For 9 crystals that contain indium we calculated the mean nearest-neighbour distance and density with PBEsol, using VASP. The results are collected in the table below. The column for mean atomic mass requires no calculation, since it is fixed by the formula of each crystal.

```
crystal           mean atomic mass (u)  mean nearest-neighbour distance (Å)  density (g/cm³)
NbIn3 (Fm-3m)                      109                                3.042            8.378
InAu4Sn (R3)                       170                                2.814           14.538
LiIn5Te8 (C2)                      114                                2.771            5.575
In6SbAs5 (Cm)                       99                                2.648            5.606
GaIn3P4 (Cmmm)                      67                                2.644            5.757
In6SbAs4P (P3m1)                    95                                2.629            5.486
Al2In3SbAs4 (Cm)                    82                                2.550            5.013
GaIn4As2P3 (R3m)                    77                                2.522            5.039
GaIn3SbN3 (Pm)                      72                                2.154            6.328
```

Broadly speaking, the mean atomic mass follows the mean nearest-neighbour distance: where one is larger, the other is usually higher. This tendency is not without exceptions. GaIn3P4 has a larger mean nearest-neighbour distance than Al2In3SbAs4 (2.644 Å against 2.550 Å), yet its mean atomic mass is lower (67 u against 82 u).